Comparing formation energy, volume per atom and maximum atomic spin moment across crystals that contain fluorine

For 8 crystals that contain fluorine, we worked out the formation energy, volume per atom and maximum atomic spin moment. The method was PBE+U, and the program was VASP. The table shows the values. We did not calculate the mean atomic mass. It comes directly from the formula of each crystal.

| crystal | structure | formation energy (eV/atom) | mean atomic mass (u) | volume per atom (Å³) | max. spin moment of an atom (μB) |
|---|---|---|---|---|---|
| KMnBe3F9 | P-6c2 | -3.411 | 21 | 14.1 | 4.7 |
| MgMn2F10 | C2 | -2.738 | 25 | 13.4 | 2.9 |
| Na3Mn2F7 | I4/mmm | -2.890 | 26 | 14.9 | 4.6 |
| LiFeNiF6 | P321 | -2.683 | 26 | 11.2 | 4.4 |
| Na2YMnF7 | Imma | -3.497 | 29 | 15.6 | 4.7 |
| Ni3CuO2F6 | P2_1/c | -1.726 | 32 | 11.4 | 1.9 |
| NiMoO3F2 | Cmcm | -2.127 | 34 | 12.9 | 1.8 |
| Sr2Ni3F10 | C2/m | -3.063 | 36 | 12.8 | 1.8 |

In most cases, a higher formation energy goes with a smaller volume per atom. There may be exceptions. The trend does not hold for MgMn2F10 and Sr2Ni3F10. MgMn2F10 has a formation energy of -2.738 eV/atom and Sr2Ni3F10 one of -3.063 eV/atom. Still, the volume per atom of MgMn2F10 is larger: 13.4 Å³ against 12.8 Å³. Of all the crystals, Na2YMnF7 has the largest volume per atom (15.6 Å³). LiFeNiF6 has the smallest volume per atom (11.2 Å³).